### Work function and density of states near the Fermi level of films that contain titanium

This table gives work function and density of states near the Fermi level for 9 films that contain titanium, all values calculated with LDA in GPAW 26.7.0. The crystal structures were relaxed beforehand with r2SCAN.

\begin{tabular}{lrrrr}
\hline
crystal & crystal structure & film & work function (eV) & DOS within 0.2 eV of the Fermi level (states/eV per atom) \\
\hline
TiAl3(111) & Cu3Au type & 9.1 Å & 4.6 & 0.4 \\
TiRuO4(001) & P2\_1/c & 9.7 Å & 6.0 & 0.5 \\
TiNbO4(100) & Cmmm & 6.6 Å & 5.2 & 0.5 \\
TiTaSi4(100) & Amm2 & 7.1 Å & 4.9 & 0.5 \\
TiAu4(100) & I4/m & 9.7 Å & 5.4 & 0.6 \\
TiGe2(001) & Fddd & 8.7 Å & 4.4 & 0.9 \\
Ti2Ag2SiGe(100) & Pmn2\_1 & 7.6 Å & 4.5 & 1.0 \\
Ti2AlCu(110) & Pmmm & 9.2 Å & 4.5 & 1.1 \\
TiSi(100) & Cmmm & 3.6 Å & 4.0 & 1.4 \\
\hline
\end{tabular}

The highest density of states near the Fermi level, 1.4 states/eV per atom, belongs to TiSi(100), the lowest, 0.4 states/eV per atom, to TiAl3(111). Work function and density of states near the Fermi level tend to move in opposite directions, a larger work function mostly going with a lower density of states near the Fermi level. Although the work function of TiAu4(100) is larger than that of TiAl3(111) (5.4 eV against 4.6 eV), its density of states near the Fermi level is higher (0.6 states/eV per atom against 0.4 states/eV per atom). The density of states near the Fermi level averages 1.0 states/eV per atom among the 3 crystals that contain silicon and 0.7 states/eV per atom among the rest.